**Shear modulus and Debye temperature of crystals that contain oxygen**

Here are 7 crystals that contain oxygen. Their shear modulus and Debye temperature were calculated with PBEsol in the unnamed plane-wave code. The mean atomic mass needs no calculation, just the formula.

| crystal | structure | mean atomic mass (u) | shear modulus (GPa) | elastic Debye temperature (K) |
|---|---|---|---|---|
| SrCaMg2O8 | P-1 | 25.36 | 38 | 477 |
| La2TaN3O | Immm | 73.83 | 96 | 459 |
| HfSnO4 | Pmn2_1 | 60.20 | 96 | 495 |
| TiWO4 | Imm2 | 49.28 | 32 | 334 |
| Mg2TaO3 | P-3m1 | 46.26 | 118 | 599 |
| HfSiSn2O8 | Cmmm | 47.67 | 110 | 584 |
| Lu3GaO6 | R-3 | 69.06 | 69 | 395 |

Where the Debye temperature is higher, the shear modulus is mostly higher as well. One exception is SrCaMg2O8. Its Debye temperature is higher than that of La2TaN3O (477 K vs 459 K), but its shear modulus is lower (38 GPa vs 96 GPa). Mg2TaO3 tops the table in Debye temperature with 599 K, while TiWO4 sits at the bottom with 334 K.